Crystals of three elements: calculated effective electron mass, band gap and effective hole mass

The following table gives the effective electron mass, band gap and effective hole mass for 15 crystals of three elements. These values come from PBE calculations carried out in GPAW. The geometries entering these calculations had been relaxed with PBEsol. Mean atomic masses are obtained from the formula and are not results of the calculations.

```
crystal           mean atomic mass (u)  electron mass (mₑ)  band gap (eV)  hole mass (mₑ)
LiAgH2 (R-3m)                       29                0.04           0.30           0.040
Ca3HgO4 (P4/mmm)                    48                0.33           0.32           0.605
Si2SnC (P31m)                       47                0.34           0.33           0.259
FeAsCl (Pmn2_1)                     55                0.87           0.40           1.529
Cd4HgTe5 (Imm2)                    129                0.04           0.43           0.108
Cu2AuI3 (P3m1)                     117                0.11           0.63           0.360
TaSbO5 (P2/m)                       55                0.30           0.89           1.620
AlIn3P4 (Amm2)                      62                0.10           1.14           0.205
ScInN2 (P2/m)                       47                0.45           1.61           0.611
InSnBr3 (Pnma)                      95                0.33           1.79           0.730
PbZrO3 (P4mm)                       69                0.33           2.18           0.572
SnC2O6 (C222)                       27                0.63           2.26           2.383
LiAgCl2 (R-3m)                      46                0.39           2.59           0.986
Hf3SnO8 (Amm2)                      65                0.54           3.08           1.491
Li2CN2 (I4/mmm)                     11                0.92           4.30           1.112
```

The mean effective electron mass is 0.63 mₑ among the 3 crystals that contain carbon and 0.32 mₑ among the rest. A larger effective electron mass is, in most cases, accompanied by a larger effective hole mass. Compared with TaSbO5, ScInN2 has a larger effective electron mass (0.45 mₑ against 0.30 mₑ) but a smaller effective hole mass (0.611 mₑ against 1.620 mₑ), contrary to the trend.